The table lists density of states near the Fermi level and maximum atomic spin moment for 9 point defects in crystals that contain cobalt. All values are calculated with PBE in FLEUR MaX-R8.1.

| crystal | crystal structure | defect | DOS within 0.4 eV of the Fermi level (states/eV per atom) | max. spin moment of an atom (μB) |
|---|---|---|---|---|
| Co2NiRh | Pmm2 | 25% Ru | 1.3 | 1.8 |
| Co | P6_3/mmc | 25% Fe | 1.1 | 2.5 |
| NbCo3 | P4/mmm | 16.7% Pt, −2% biaxial strain in the (001) plane | 0.7 | 0.6 |
| CoTe2 | Pnnm | 25% Ni | 0.7 | 0.0 |
| CoSe2 | Pa-3 | 12.5% Cl | 0.6 | 0.7 |
| TiAlCo2 | P4/mmm | 12.5% Fe | 0.6 | 2.8 |
| Al4Co | R-3m | 25% Mn | 0.5 | 2.8 |
| Al2CoRh | P4/mmm | 25% Ni | 0.4 | 0.5 |
| Al2CoCu | P4/mmm | 25% Ru | 0.4 | 0.5 |

Here, knowing maximum atomic spin moment says little about density of states near the Fermi level.